### Data for crystals of space group R-3m: net spin moments per atom

The table below lists the net spin moments per atom of 10 crystals of space group R-3m, as I calculated them with r2SCAN in VASP. The structures used here were relaxed beforehand with PBE+U. The column with the mean atomic mass is taken from the formula, not from the calculations.

| crystal | net moment per atom (μB) | mean atomic mass (u) |
|---|---|---|
| LiCr3Ag4O8 | 0.437 | 45.15 |
| MnPbO2 | 0.000 | 73.53 |
| Ni2Sn2PbO8 | 0.000 | 53.08 |
| Cr3CdAg4O8 | 0.500 | 51.74 |
| CrCo5O8 | 0.000 | 33.90 |
| Cs4CaMn3F12 | 0.250 | 48.23 |
| Li5CoF8 | 0.000 | 17.54 |
| Cs4MgNi3F12 | 0.300 | 48.00 |
| NaMn2O3 | 1.297 | 30.14 |
| Mn3Pd2O8 | 0.000 | 38.90 |

The mean atomic mass and the net spin moment per atom do not appear to be related in any clear way here.